**Table of band gaps for crystals that contain selenium**

This table lists the band gaps of 8 crystals that contain selenium, calculated with SCAN in GPAW. For the structures, we relied on a prior relaxation with PBE. The mean atomic mass is taken from the formula rather than from the calculations.

| crystal | mean atomic mass (u) | band gap (eV) |
|---|---|---|
| CdHgTeSe (P3m1) | 129.89 | 0.000 |
| TlCuSe2 (I-42d) | 106.47 | 0.000 |
| MgPbSeS (R3m) | 85.63 | 1.091 |
| CdSnSeS (P4/mmm) | 85.54 | 0.000 |
| Zn3HgSeS3 (P3m1) | 71.49 | 1.088 |
| Zn3CdSe2S2 (P3m1) | 66.33 | 1.620 |
| LiPSe2 (Cc) | 48.96 | 1.064 |
| KNaLi2Se2 (P4mm) | 38.98 | 2.748 |

There is a general tendency here: the mean atomic mass is mostly lower where the band gap is larger. Not every pair fits. The band gap of MgPbSeS is larger than that of LiPSe2 (1.091 eV against 1.064 eV), and still the mean atomic mass of MgPbSeS is higher (85.63 u against 48.96 u).